**The elastic constant C33, shear modulus and elastic constant C13 of crystals that contain carbon**

For 13 crystals that contain carbon, the following table gives the elastic constant C33, shear modulus and elastic constant C13 as calculated with SevenNet-0 in SevenNet.

| crystal | C33 (GPa) | shear modulus (GPa) | C13 (GPa) |
|---|---|---|---|
| TiWC2 (P4/mmm) | 783.96 | 92.7 | 237 |
| Nb2CN (P4/mmm) | 629.89 | 117.2 | 152 |
| CrMoC2 (P-3m1) | 598.19 | 90.7 | 203 |
| TaMoC2 (P-3m1) | 582.68 | 113.3 | 241 |
| Hf2TiC3 (I4/mmm) | 541.44 | 151.1 | 120 |
| TaC (P-62m) | 517.04 | 82.6 | 239 |
| TaMoC2 (P4/mmm) | 494.25 | 66.2 | 230 |
| Zr4TiC2N3 (I4/mmm) | 477.78 | 122.6 | 108 |
| NbSi6C7 (R3m) | 409.35 | 102.8 | 112 |
| ErTaC2 (R-3m) | 346.54 | 100.3 | 145 |
| TaW3C2 (P6_3/mmc) | 187.64 | 25.4 | 151 |
| Zr4AlGaC2 (P-6m2) | 185.01 | 43.5 | 100 |
| Zr4AlInC2 (P-6m2) | 184.14 | 43.5 | 94 |

The elastic constant C13 ranges from 94 GPa for Zr4AlInC2 up to 241 GPa for TaMoC2 (P-3m1). On the whole, crystals with a higher elastic constant C13 also have a higher elastic constant C33, though not every pair follows this.

TaC goes against this: its elastic constant C13 is higher than that of Nb2CN (239 GPa against 152 GPa), yet its elastic constant C33 is lower (517.04 GPa against 629.89 GPa). TaW3C2 is a further exception. Its elastic constant C13 is higher than that of Zr4TiC2N3 (151 GPa against 108 GPa), yet its elastic constant C33 is lower than that of Zr4TiC2N3 (187.64 GPa against 477.78 GPa). Taking the 3 crystals that contain zirconium on their own, their elastic constant C13 averages 101 GPa. For the remaining crystals the mean is 183 GPa. With elastic constant C13 values of 237 GPa and 239 GPa, TiWC2 and TaC are hard to tell apart, but their elastic constant C33 of 783.96 GPa and 517.04 GPa sets them clearly apart.